Values of densities of states near the Fermi level calculated for crystals that contain oxygen

The table lists the densities of states near the Fermi level of 6 crystals that contain oxygen, calculated with r2SCAN in VASP 6.6.1. Geometries come from a separate, earlier relaxation with LDA. The mean atomic mass requires no calculation, since the formula alone fixes it.

| crystal | mean atomic mass (u) | DOS within 0.2 eV of the Fermi level (states/eV per atom) |
|---|---|---|
| In2CdGeO6 (P-6m2) | 51.07 | 0.1 |
| LiInO (P4/mmm) | 45.92 | 0.1 |
| NbO2 (rutile) | 41.63 | 0.5 |
| MnAuC2O6 (R-3) | 37.19 | 0.3 |
| Ca2FeCoO6 (Fm-3m) | 29.09 | 0.4 |
| Mg2CuO3 (P-3m1) | 26.69 | 0.7 |

The mean atomic mass broadly decreases as the density of states near the Fermi level increases across the table. One departure from this trend concerns NbO2 and MnAuC2O6. Although the density of states near the Fermi level of NbO2 is higher (0.5 states/eV per atom versus 0.3 states/eV per atom), its mean atomic mass is higher (41.63 u versus 37.19 u). Not all of these crystals need be realizable, since calculations of this kind do not address synthesis, and some exist only on paper.